## Calculated formation energy, volume per atom and density of crystals that contain hafnium

I used MACE with MACE-MPA-0 to calculate the formation energy, volume per atom and density for 9 crystals that contain hafnium. The table gives the values I obtained.

```
crystal            formation energy (eV/atom)  volume per atom (Å³)  density (g/cm³)
Hf2N2O (Cc)                             −2.28                12.591             10.6
ZrHfO4 (P4/mmm)                         −3.55                11.162              8.3
ZrHfSe4 (P-4m2)                         −1.03                24.159              6.7
HfAl3 (I4/mmm)                          −0.39                16.916              6.4
BaY2HfO6 (R32)                          −3.25                15.698              6.2
Zr2HfSiO8 (I-4m2)                       −3.26                12.574              5.7
ZrHfS3O (Immm)                          −1.81                20.343              5.2
ZrHfSi2S8 (I-4m2)                       −0.97                21.425              3.8
HfSi2SnO8 (P1)                          −2.67                19.335              3.4
```

At the top of the range for volume per atom is ZrHfSe4 with 24.159 Å³, and at the bottom is ZrHfO4 with 11.162 Å³. As far as I can see, the volume per atom tends to be larger where the formation energy is higher, with some exceptions. For HfAl3 and ZrHfSe4, the relation is reversed. The formation energy of HfAl3 is higher (−0.39 eV/atom against −1.03 eV/atom), but its volume per atom is smaller (16.916 Å³ against 24.159 Å³). Averaged over the 6 crystals that contain oxygen, the volume per atom is 15.284 Å³. For the remaining crystals the average is 20.833 Å³. Calculations like these do not show whether all of these crystals can actually be made, and some of them exist only on paper.